### Volume per atom and density across crystals that contain oxygen

Let's look at 10 crystals that contain oxygen. We use VASP with PBEsol+D4 to calculate their volume per atom and density, and the table sums them up. Unlike the other columns, the mean atomic mass follows from the formula rather than from the calculations.

```
crystal              volume per atom (Å³)  density (g/cm³)  mean atomic mass (u)
Sr3SnO (Pm-3m)                       26.1             5.06                  79.5
La2O3 (P-3m1)                        15.7             6.90                  65.2
PbO2 (fluorite)                      12.5            10.61                  79.7
Cu2O (Pn-3m)                         12.4             6.38                  47.7
Al2O3 (P-3m1)                        11.2             3.01                  20.4
HfO2 (Pca2_1)                        10.8            10.80                  70.2
HfO2 (P4_2/nmc)                      10.7            10.91                  70.2
HfO2 (fluorite)                      10.5            11.14                  70.2
BPO4 (I-4)                           10.4             2.80                  17.6
Li2O (antifluorite)                   7.9             2.08                  10.0
```

If we compare any two crystals, the one with the higher mean atomic mass most often has the higher density as well. PbO2 breaks this: its mean atomic mass is 79.7 u against 70.2 u for HfO2 (fluorite), so it has the higher mean atomic mass, yet its density of 10.61 g/cm³ is lower than the 11.14 g/cm³ of HfO2 (fluorite). PbO2 loses on density to HfO2 (fluorite) despite its heavier atoms, because they are spread out more (12.5 Å³ per atom against 10.5 Å³). Density is mean atomic mass divided by volume per atom, and here the volume wins. With 79.5 u for Sr3SnO and 79.7 u for PbO2, the mean atomic mass barely differs, yet we get 5.06 g/cm³ and 10.61 g/cm³ for the density.